**Notes on effective electron mass, effective hole mass and band gap of crystals of three elements**

The table below lists the effective electron mass, effective hole mass and band gap of 8 crystals of three elements, which I calculated with PBE in FLEUR. I did not relax the structures with the method used for these numbers. They were relaxed with PBEsol first. I did not calculate the mean atomic mass. It is fixed by the formula of each crystal.

```json
[
  {"crystal": "ZnCr2O4 (I4_1/amd)", "electron mass (mₑ)": 0.929, "mean atomic mass (u)": 33.34, "hole mass (mₑ)": 2.36, "band gap (eV)": 1.4},
  {"crystal": "YAlN2 (P4/mmm)", "electron mass (mₑ)": 0.095, "mean atomic mass (u)": 35.98, "hole mass (mₑ)": 0.23, "band gap (eV)": 0.5},
  {"crystal": "BaCaO2 (P-6m2)", "electron mass (mₑ)": 0.648, "mean atomic mass (u)": 52.35, "hole mass (mₑ)": 0.94, "band gap (eV)": 2.7},
  {"crystal": "GaInN2 (P-4m2)", "electron mass (mₑ)": 0.052, "mean atomic mass (u)": 53.14, "hole mass (mₑ)": 0.13, "band gap (eV)": 0.4},
  {"crystal": "TiNiGe (half-Heusler)", "electron mass (mₑ)": 0.910, "mean atomic mass (u)": 59.73, "hole mass (mₑ)": 0.87, "band gap (eV)": 0.7},
  {"crystal": "AlInAs2 (P-4m2)", "electron mass (mₑ)": 0.057, "mean atomic mass (u)": 72.91, "hole mass (mₑ)": 0.12, "band gap (eV)": 0.7},
  {"crystal": "MgSn2Br6 (P-31m)", "electron mass (mₑ)": 0.340, "mean atomic mass (u)": 82.35, "hole mass (mₑ)": 0.52, "band gap (eV)": 1.7},
  {"crystal": "LiSbTe2 (R-3m)", "electron mass (mₑ)": 0.154, "mean atomic mass (u)": 95.97, "hole mass (mₑ)": 0.62, "band gap (eV)": 0.7}
]
```

ZnCr2O4 has the largest effective hole mass in the table, 2.36 mₑ, and AlInAs2 has the smallest effective hole mass, 0.12 mₑ. Sorting by effective electron mass roughly sorts by effective hole mass too, since larger effective electron masses tend to come with larger effective hole masses. TiNiGe and BaCaO2 go against this. TiNiGe has the larger effective electron mass of the two, 0.910 mₑ compared with 0.648 mₑ, but its effective hole mass, 0.87 mₑ, is smaller than the 0.94 mₑ of BaCaO2.